We used VASP with PBE to calculate the maximum zone-centre phonon frequency without LO shift and lattice parameter a of 6 crystals with the antifluorite structure. The table shows what came out.

```
crystal  max. phonon at Γ, no LO shift (cm⁻¹)   a (Å)
Ni2Si                                     385  5.3196
Cu2Te                                     104  6.1755
Na2Se                                     179  6.8374
Na2Te                                     156  7.3212
Rb2S                                      135  7.8351
Cs2Te                                      67  9.0112
```

Most of the time, the crystals whose lattice parameter a is larger are the ones whose maximum zone-centre phonon frequency without LO shift is lower. One case that goes against this is Na2Te compared with Cu2Te. With a lattice parameter a of 7.3212 Å against 6.1755 Å, Na2Te has the larger lattice parameter a, but its maximum zone-centre phonon frequency without LO shift of 156 cm⁻¹ is higher than the 104 cm⁻¹ of Cu2Te.